# Calculated formation energy and volume per atom of crystals that contain oxygen

The table below lists the formation energy and volume per atom of 10 crystals that contain oxygen, as calculated with r2SCAN+rVV10 in the unnamed plane-wave code.

| crystal | structure | formation energy (eV/atom) | volume per atom (Å³) |
|---|---|---|---|
| Ni3CuO4 | Fmmm | -1.01 | 9.828 |
| KGe2BiO6 | I-42m | -1.67 | 10.810 |
| Sc2O3 | R-3c | -3.89 | 11.597 |
| MoGeO2 | R-3m | -1.34 | 11.630 |
| GaBiO3 | R3c | -1.73 | 11.944 |
| Sr2MgMoO6 | I4/m | -2.96 | 12.174 |
| Nb2O5 | Cmmm | -2.89 | 13.748 |
| Sr2ZrHfO6 | P4mm | -3.64 | 14.029 |
| WO3 | P6/mmm | -2.27 | 14.863 |
| Mg3SnO | Pm-3m | -1.17 | 16.277 |

The highest formation energy in this set belongs to Ni3CuO4 (-1.01 eV/atom), and the lowest formation energy belongs to Sc2O3 (-3.89 eV/atom). No clear connection between the formation energy and the volume per atom can be seen in these results.